For 12 crystals of two elements I give here the density of states near the Fermi level and Fermi velocity. The values come from my own calculations with WC, run in ABINIT. The structures used here had been relaxed beforehand with PBEsol, not with the method of the calculations themselves. The column of mean atomic mass needs no calculation, since the formula fixes it.

| crystal | DOS within 0.2 eV of the Fermi level (states/eV per atom) | mean Fermi velocity (×10⁵ m/s) | mean atomic mass (u) |
|---|---|---|---|
| CoSi (P4/mmm) | 0.5 | 4.0 | 43.5 |
| CuS (P4_2/mmc) | 0.4 | 6.4 | 47.8 |
| PdTe2 (CdI2 type) | 0.5 | 6.7 | 120.5 |
| LuH2 (fluorite) | 0.2 | 7.2 | 59.0 |
| Nb2C (CdI2 type) | 0.5 | 3.0 | 65.9 |
| FeB2 (P6/mmm) | 0.6 | 3.4 | 25.8 |
| CaSi2 (fluorite) | 0.4 | 6.1 | 32.1 |
| In2Pt (antifluorite) | 0.4 | 11.4 | 141.6 |
| CaSi2 (CdI2 type) | 0.2 | 6.5 | 32.1 |
| MnCo (P4/mmm) | 1.1 | 3.6 | 56.9 |
| CoAg (P4/mmm) | 1.1 | 2.9 | 83.4 |
| CrB2 (P6/mmm) | 0.9 | 2.6 | 24.5 |

The highest Fermi velocity in the table belongs to In2Pt (11.4 ×10⁵ m/s), the lowest to CrB2 (2.6 ×10⁵ m/s). Where one crystal has a higher Fermi velocity than another, its density of states near the Fermi level is usually lower. The density of states near the Fermi level of PdTe2 is higher than that of CaSi2 (fluorite) (0.5 states/eV per atom against 0.4 states/eV per atom), even though PdTe2 has the higher Fermi velocity (6.7 ×10⁵ m/s against 6.1 ×10⁵ m/s). The 3 crystals that contain cobalt have a mean Fermi velocity of 3.5 ×10⁵ m/s. The others average 5.9 ×10⁵ m/s.